Values of Young's modulus and lattice parameter c in crystals of space group Pmn2_1 that contain nitrogen

Below are calculated Young's modulus and lattice parameter c for 12 crystals of space group Pmn2_1 that contain nitrogen. The values come from PET-MAD-S 1.6 calculations run in UPET 0.3.1.

| crystal | Young's modulus (GPa) | c (Å) |
|---|---|---|
| TaWCN | 475 | 5.10 |
| SiCN2 | 375 | 6.10 |
| HfTiN | 282 | 4.96 |
| RuWCN | 168 | 4.98 |
| VWCN | 555 | 4.91 |
| Li2AlCuN2 | 189 | 4.72 |
| Nb4CN3 | 452 | 5.21 |
| ZrTiN | 274 | 5.19 |
| Ca6AsPN2 | 104 | 6.65 |
| HfWCN | 486 | 5.20 |
| GaBSbN | 187 | 5.76 |
| GaAlN2 | 296 | 5.09 |

VWCN marks the upper end of the Young's modulus range with 555 GPa, and Ca6AsPN2 the lower end with 104 GPa. Lattice parameter c and Young's modulus show no consistent trend with respect to each other here. The mean Young's modulus is 418 GPa for the 6 crystals that contain carbon and 222 GPa for all others.